### Electronic permittivity, static permittivity and Young's modulus across a set of crystals that contain sulfur

Each row of the table is one of 6 crystals that contain sulfur, and the columns give the electronic permittivity, static permittivity and Young's modulus. These numbers were not measured but calculated, with LDA in VASP.

```
crystal             electronic relative permittivity  static relative permittivity  Young's modulus (GPa)
CdZnS2 (P-4m2)                                   6.4                          9.35                   69.0
Li3PSe2S2 (Fmm2)                                 5.1                          7.53                   29.0
K2SnBiAsS6 (P3)                                  7.2                         19.03                   41.3
K2S (antifluorite)                               3.2                          5.78                   27.9
ZnS (wurtzite)                                   6.1                          8.61                   95.6
Ga2CS (P3m1)                                     8.2                         12.50                  152.0
```

Comparing any two crystals in the table, the one with the higher Young's modulus will usually have the higher electronic permittivity too. This is a general pattern rather than a rule without exceptions. ZnS does not follow this pattern. Its Young's modulus of 95.6 GPa is higher than the 41.3 GPa of K2SnBiAsS6, yet its electronic permittivity, 6.1, is lower than that of K2SnBiAsS6 (7.2). The Young's modulus spans a range from 27.9 GPa for K2S up to 152.0 GPa for Ga2CS. These are the lowest and highest values in the table.